### Effective electron mass, volume per atom and band gap of crystals that contain oxygen

Calculated effective electron mass, volume per atom and band gap are tabulated for 8 crystals that contain oxygen. Calculations were done with RPBE in Quantum ESPRESSO. The mean atomic mass is given by the chemical formula alone and was not calculated. Measured band gaps are usually larger than those calculated with RPBE. Volumes from RPBE are usually slightly larger than measured ones. Densities are accordingly slightly too low.

```
crystal,structure,mean atomic mass (u),electron mass (mₑ),volume per atom (Å³),band gap (eV)
BaZrO3,cubic perovskite,55.31,0.53,15.48,3.181
SrTi2PbO6,Fm-3m,48.65,0.67,12.65,1.894
Sc2CdO4,spinel,38.05,0.37,13.67,2.797
ZrGeO4,I-4m2,37.98,0.65,13.04,2.786
HfTi3O8,C222,37.51,0.77,12.59,2.278
YScAl2O6,R32,28.38,3.47,10.29,4.023
ScAlO3,R-3c,23.99,2.15,9.94,3.963
MgZnAl4O8,F-43m,23.26,0.36,9.96,4.311
```

- A tendency is seen: as the mean atomic mass rises, the volume per atom mostly rises with it.
- The trend is not followed by SrTi2PbO6 and Sc2CdO4. The mean atomic mass of SrTi2PbO6 is higher (48.65 u, against 38.05 u for Sc2CdO4), while the volume per atom of SrTi2PbO6, at 12.65 Å³, is smaller than the 13.67 Å³ of Sc2CdO4.
- The mean volume per atom is 10.06 Å³ for the 3 crystals that contain aluminium and 13.49 Å³ for all others.